### Density, density of states near the Fermi level and mean nearest-neighbour distance across a set of crystals that contain molybdenum

Using VASP with PBE, the density, density of states near the Fermi level and mean nearest-neighbour distance were calculated for 11 crystals that contain molybdenum, and the results are collected in the table below. Unlike the other columns, the mean atomic mass was not calculated in the runs but simply worked out from the formula.

| crystal | structure | density (g/cm³) | DOS within 0.2 eV of the Fermi level (states/eV per atom) | mean atomic mass (u) | mean nearest-neighbour distance (Å) |
|---|---|---|---|---|---|
| MoSiN2 | P3m1 | 5.972 | 0.116 | 38 | 1.8255 |
| TiMo3N2 | Imm2 | 8.367 | 0.399 | 61 | 2.0893 |
| TiMoPb2O6 | Fm-3m | 8.494 | 0.389 | 65 | 2.1638 |
| MoTeSe6 | Pmm2 | 4.073 | 0.643 | 87 | 2.4604 |
| TiTaMoP3 | P3m1 | 7.572 | 0.408 | 70 | 2.4879 |
| Co3Mo | P-6m2 | 9.268 | 1.091 | 68 | 2.5021 |
| AlWMo | Imm2 | 10.792 | 0.643 | 102 | 2.6787 |
| AgMo4 | Fmmm | 10.104 | 0.653 | 98 | 2.7177 |
| Ru4WMo3 | P-6m2 | 12.261 | 0.903 | 109 | 2.7391 |
| Pd3Mo | I4/mmm | 11.404 | 0.802 | 104 | 2.7421 |
| Nb3Mo4 | C2/m | 9.420 | 0.539 | 95 | 2.7576 |

When the crystals are compared, those with a higher mean atomic mass usually also show a higher density, though there may be exceptions. An exception is MoTeSe6: its mean atomic mass is higher than that of TiMo3N2 (87 u against 61 u), yet its density is lower (4.073 g/cm³ against 8.367 g/cm³). It may seem surprising that MoTeSe6 is less dense than TiMo3N2 while having the heavier atoms. The explanation is the volume per atom, which is 35.5 Å³ for MoTeSe6 and 12.0 Å³ for TiMo3N2. Density is the mean atomic mass divided by this volume, and the larger volume outweighs the higher mass. Of the crystals in the table, Ru4WMo3 has the highest density, at 12.261 g/cm³, and MoTeSe6 has the lowest density, at 4.073 g/cm³.